**Calculated density and band gap for crystals with the rutile structure that contain fluorine**

For 8 crystals with the rutile structure that contain fluorine, density and band gap were calculated with PBE in the unnamed code. The table sums up what came out.

```
crystal  density (g/cm³)  band gap (eV)
MgF2                 3.0            6.8
BaF2                 4.0            6.1
PbF2                 6.4            3.8
ZnF2                 4.7            3.5
CdF2                 5.2            2.9
IrF2                 9.4            0.0
Fe2F                 5.5            0.0
WF2                  8.6            0.0
```

In most cases a higher density goes along with a smaller band gap. PbF2 and CdF2 are a case where it does not hold. PbF2 has 6.4 g/cm³ for density and CdF2 has 5.2 g/cm³, yet the band gap of PbF2 is larger, at 3.8 eV against 2.9 eV.